## Crystals that contain manganese compared by maximum atomic spin moments

The rows hold 7 crystals that contain manganese. Their maximum atomic spin moments are calculated values, obtained with rSCAN in Quantum ESPRESSO 7.5. All crystal structures had been relaxed with PBE before these calculations. Unlike the other values, mean atomic mass is taken directly from the formula.

| crystal | max. spin moment of an atom (μB) | mean atomic mass (u) |
|---|---|---|
| MnZn (CsCl type) | 3.942 | 60.2 |
| Mn2Pt (Immm) | 4.056 | 101.7 |
| Ba3CaMn4O12 (P-3m1) | 2.707 | 43.2 |
| Ba3SrMn4O12 (P-3m1) | 2.711 | 45.6 |
| MnHg (CsCl type) | 4.346 | 127.8 |
| MnFePt2 (Pmmm) | 4.102 | 125.2 |
| MnFeNi2 (Pmmm) | 3.764 | 57.0 |

The largest maximum atomic spin moment belongs to MnHg (4.346 μB), and the smallest maximum atomic spin moment to Ba3CaMn4O12 (2.707 μB). Without exception, a crystal that ranks above another in maximum atomic spin moment also ranks above it in mean atomic mass.